Comparing crystals of three elements by elastic constant C44, mean nearest-neighbour distance and transverse speed of sound

None of the numbers below were measured. The elastic constant C44, mean nearest-neighbour distance and transverse speed of sound of these 6 crystals of three elements were calculated with PET-OMat-S in UPET. The mean atomic mass is not a calculated result. It follows directly from each crystal's formula.

```
crystal           C44 (GPa)  mean atomic mass (u)  mean nearest-neighbour distance (Å)  transverse speed of sound (km/s)
In2Au2Bi (P3m1)        4.42                166.51                               2.8717                               0.7
TiTaAg2 (P4/mmm)      75.31                111.14                               2.8452                               2.0
Zr2FeCu3 (R-3m)       56.08                 71.49                               2.6104                               2.3
LiGaS2 (R-3m)         41.57                 35.20                               2.5244                               3.6
Al3CuIr (P3m1)        68.40                 67.34                               2.4897                               3.2
HfTa5C6 (P-3m1)      217.12                 96.28                               2.2434                               3.6
```

Here transverse speed of sound and mean nearest-neighbour distance pull in opposite directions. Where the transverse speed of sound is higher, the mean nearest-neighbour distance is usually smaller. Not every crystal fits. LiGaS2 has a transverse speed of sound of 3.6 km/s and Al3CuIr one of 3.2 km/s, so the transverse speed of sound of LiGaS2 is higher. Yet the mean nearest-neighbour distance of LiGaS2 is larger: 2.5244 Å against 2.4897 Å.